**Crystals that contain tungsten: densities of states near the Fermi level**

Below are densities of states near the Fermi level for 10 crystals that contain tungsten. The values come from PBE calculations run in ABINIT. These calculations used structures already relaxed with r2SCAN. Mean atomic masses come from the formulas, not from the calculations.

| crystal | structure | DOS within 0.2 eV of the Fermi level (states/eV per atom) | mean atomic mass (u) |
|---|---|---|---|
| WN | zinc blende | 0.92 | 99 |
| PtRhW6 | P4/mmm | 0.89 | 175 |
| WN | wurtzite | 0.69 | 99 |
| WN | rock salt | 0.65 | 99 |
| TiNbAl5W | P4/mmm | 0.51 | 57 |
| WN | WC type | 0.51 | 99 |
| TiWSi2 | Pmm2 | 0.41 | 72 |
| WSiC2 | R3m | 0.39 | 59 |
| VWSi4 | Cmmm | 0.32 | 58 |
| WSi2C3 | P3m1 | 0.26 | 46 |

- WN (zinc blende) has the highest density of states near the Fermi level in the table, 0.92 states/eV per atom. WSi2C3 has the lowest, 0.26 states/eV per atom.
- The table shows a tendency: a higher mean atomic mass goes mostly with a higher density of states near the Fermi level.
- Against the trend, WSiC2 has a higher mean atomic mass than TiNbAl5W, 59 u against 57 u, and a density of states near the Fermi level that is lower, 0.39 states/eV per atom against 0.51 states/eV per atom.